The lattice parameter c and volume per atom in this table came from optB86b-vdW calculations run in VASP 6.6.1, one for each of the 11 crystals of space group R-3m that contain carbon.

<table>
<tr><th>crystal</th><th>c (Å)</th><th>volume per atom (Å³)</th></tr>
<tr><td>Hf2GaC</td><td>20.80</td><td>16.047</td></tr>
<tr><td>Nb2GaC</td><td>20.37</td><td>14.512</td></tr>
<tr><td>Ti2GaC</td><td>19.97</td><td>13.527</td></tr>
<tr><td>V2GaC</td><td>19.30</td><td>11.893</td></tr>
<tr><td>GeC</td><td>16.56</td><td>12.738</td></tr>
<tr><td>ZrHfC2</td><td>16.15</td><td>12.678</td></tr>
<tr><td>ZrNbC2</td><td>15.94</td><td>12.065</td></tr>
<tr><td>ZrTaC2</td><td>15.89</td><td>11.947</td></tr>
<tr><td>ZrTiC2</td><td>15.59</td><td>11.527</td></tr>
<tr><td>ZrVC2</td><td>15.30</td><td>10.847</td></tr>
<tr><td>CdCN2</td><td>14.63</td><td>13.298</td></tr>
</table>

There was a rough trend: a larger lattice parameter c tended to come with a larger volume per atom. V2GaC and CdCN2 were among the cases that broke the trend. With 19.30 Å, V2GaC had a lattice parameter c that was larger than the 14.63 Å of CdCN2, and still its volume per atom of 11.893 Å³ was smaller than the 13.298 Å³ of CdCN2. For lattice parameter c, the range ran from 14.63 Å for CdCN2 up to 20.80 Å for Hf2GaC.